Results for crystals of three elements: effective hole mass and minimum direct gap

For 8 crystals of three elements, we calculated the effective hole mass and minimum direct gap with PBEsol+D3(BJ), using GPAW 26.7.0. The results are collected in the table. For the structure relaxation, PBE+D3(BJ) was used, which is not the method behind the values shown here. The mean atomic mass in the table is not a result of the calculations. It follows directly from the chemical formula.

| crystal | structure | hole mass (mₑ) | minimum direct gap (eV) | mean atomic mass (u) |
|---|---|---|---|---|
| MgHgI4 | P2_1/m | 0.682 | 1.6 | 122 |
| Sn2SeS3 | Cm | 0.840 | 1.1 | 69 |
| Cd2HgCl6 | C2/m | 1.544 | 2.7 | 71 |
| Al4Se3S | P3m1 | 0.447 | 2.1 | 47 |
| Sn3SeS5 | Cm | 0.753 | 1.0 | 66 |
| SbAsI6 | R3 | 0.933 | 1.8 | 120 |
| ZnSiN2 | R3m | 0.573 | 0.7 | 30 |
| Al4Se3S | Pm | 0.445 | 1.1 | 47 |

As a tendency, a crystal with a larger effective hole mass also has a higher mean atomic mass. Not every pair fits. Take Sn2SeS3 (effective hole mass 0.840 mₑ, mean atomic mass 69 u) and MgHgI4 (effective hole mass 0.682 mₑ, mean atomic mass 122 u): Sn2SeS3 has the larger effective hole mass, yet its mean atomic mass is lower. Of all crystals in the table, Cd2HgCl6 has the largest effective hole mass (1.544 mₑ), and Al4Se3S (Pm) has the smallest effective hole mass (0.445 mₑ).